# Point defects in crystals that contain germanium: computed outward shift of the neighbours, maximum gap near the Fermi level, maximum shift of a host atom and defect formation energy

Using CP2K with LDA, the outward shift of the neighbours, maximum gap near the Fermi level, maximum shift of a host atom and defect formation energy were calculated for 7 point defects in crystals that contain germanium, and the table below gives the values.

| crystal | crystal structure | defect | mean outward shift of neighbours (Å) | max. gap near the Fermi level (eV) | max. shift of a host atom (Å) | defect formation energy (eV) |
|---|---|---|---|---|---|---|
| SiGe2SnO8 | P2 | Si-on-Ge antisite (site 1 of 2), cell of 24 atoms | −0.068 | 2.583 | 0.08 | −2.90 |
| Ge2Sb2Te5 | P-3m1 | Sb vacancy, cell of 35 atoms | −0.032 | 0.381 | 0.24 | 1.09 |
| ScGe2SbTe5 | P3m1 | Sc-on-Sb antisite, cell of 36 atoms | −0.149 | 0.538 | 0.24 | −2.69 |
| Ge3TeSeS | Cm | S-on-Se antisite, cell of 24 atoms | −0.044 | 0.334 | 0.09 | −0.18 |
| Si3Ge3N8 | R-3m | Ge-on-Si antisite, cell of 28 atoms | 0.055 | 2.636 | 0.06 | 2.78 |
| GeSnO4 | Pnc2 | Ge-on-Sn antisite, cell of 24 atoms | −0.102 | 1.341 | 0.14 | −0.11 |
| Si2Ge | P3m1 | Si-on-Ge antisite (site 2 of 4), cell of 36 atoms | −0.032 | 0.457 | 0.03 | 0.02 |

At one end of the range lies the Ge-on-Si antisite in Si3Ge3N8, with a defect formation energy of 2.78 eV. At the other lies the Si-on-Ge antisite in SiGe2SnO8, with −2.90 eV. A tendency can be seen for the outward shift of the neighbours to be larger in crystals whose defect formation energy is higher. Against this trend, the Sc-on-Sb antisite in ScGe2SbTe5 has a higher defect formation energy than the Si-on-Ge antisite in SiGe2SnO8 (−2.69 eV and −2.90 eV), but an outward shift of the neighbours that is smaller, −0.149 Å as opposed to −0.068 Å.

All defects considered here are neutral. Their energies refer to atoms exchanged with the pure elements.